For 7 crystals that contain iodine we calculated the minimum direct gaps with revPBE, using GPAW, and collected the results in the table below. All crystal structures were first relaxed with PBE, and the calculations were then done on those structures. The mean atomic mass is included for reference. It follows from the formula and involves no calculation of the crystal.

| crystal | minimum direct gap (eV) | mean atomic mass (u) |
|---|---|---|
| Cs2RbPb3I9 (P-3m1) | 1.47 | 141 |
| K2SnI6 (P4/mnc) | 0.73 | 106 |
| Cs2SnI4Br2 (I4/mmm) | 0.50 | 117 |
| Cs2TlPb3I9 (P-3m1) | 1.50 | 149 |
| Cs2NaPb3I9 (P-3m1) | 1.51 | 137 |
| Cs2SnPbI6 (P4/mmm) | 0.87 | 135 |
| Cs2LiPb3I9 (P-3m1) | 1.51 | 136 |

On average, the minimum direct gap is 0.70 eV for the 3 crystals that contain tin, and 1.50 eV for the rest. As a rule, the mean atomic mass is higher where the minimum direct gap is larger. This is a tendency, not a strict law. Cs2LiPb3I9 and Cs2RbPb3I9 go against this tendency. Cs2LiPb3I9 has the larger minimum direct gap of the two (1.51 eV against 1.47 eV), yet its mean atomic mass (136 u) is lower than that of Cs2RbPb3I9 (141 u).